A table of crystals of space group C222 that contain lead with their formation energy, lattice parameter c and mean nearest-neighbour distance

The following table gives the calculated formation energy, lattice parameter c and mean nearest-neighbour distance for each of 7 crystals of space group C222 that contain lead. All values were obtained with MACE-MPA-0 in MACE.

| crystal | formation energy (eV/atom) | c (Å) | mean nearest-neighbour distance (Å) |
|---|---|---|---|
| AuHgPb8 | 0.0277 | 7.01 | 3.01 |
| CdAuPb8 | 0.0294 | 6.98 | 3.01 |
| MgAuPb8 | 0.0201 | 6.97 | 3.00 |
| Si2Ge3Pb | 0.1685 | 5.88 | 2.48 |
| Sn9Pb3O16 | −1.3624 | 6.55 | 2.17 |
| ZrPb2O6 | −1.5268 | 6.95 | 2.02 |
| GePb2O6 | −0.9776 | 6.94 | 1.91 |

On the whole, crystals with a larger mean nearest-neighbour distance also have a higher formation energy. The tendency does not hold in every case. Compare AuHgPb8 and Si2Ge3Pb: the former has the larger mean nearest-neighbour distance (3.01 Å against 2.48 Å), but its formation energy is lower (0.0277 eV/atom against 0.1685 eV/atom).